Films that contain oxygen compared by electron affinity and minimum direct gap

This entry covers 11 films that contain oxygen. Their electron affinity and minimum direct gap come from TPSS calculations run in VASP 6.6.1. The crystal structures were relaxed with r2SCAN before these calculations.

| crystal | crystal structure | film | electron affinity (eV) | minimum direct gap (eV) |
|---|---|---|---|---|
| SiO2(0001) | P3_221 | 9.1 Å | 4.34 | 4.13 |
| SnO2(110) | rutile | 6.8 Å | 6.38 | 1.41 |
| NaSbO2(001) | C2/c | 4.4 Å | 2.16 | 2.76 |
| LiInO2(110) | I4_1/amd | 6.1 Å | 3.60 | 1.84 |
| GeO2(0001) | P3_221 | 9.5 Å | 4.36 | 3.96 |
| BeO(001) | P4_2/mnm | 8.1 Å | 1.33 | 5.65 |
| ZnO(110) | zinc blende | 9.7 Å | 4.60 | 1.22 |
| RbO(100) | Immm | 10.4 Å | 0.90 | 1.09 |
| In2O3(0001) | R-3c | 4.9 Å | 4.12 | 1.32 |
| Hf2N2O(101) | I4/mmm | 11.2 Å | 2.52 | 2.80 |
| Cs2O(11-20) | R-3m | 18.6 Å | 1.05 | 1.08 |

The minimum direct gap does not follow the electron affinity in any clear way here. Of all the crystals listed, SnO2(110) comes out with the largest electron affinity (6.38 eV), while RbO(100) has the smallest (0.90 eV).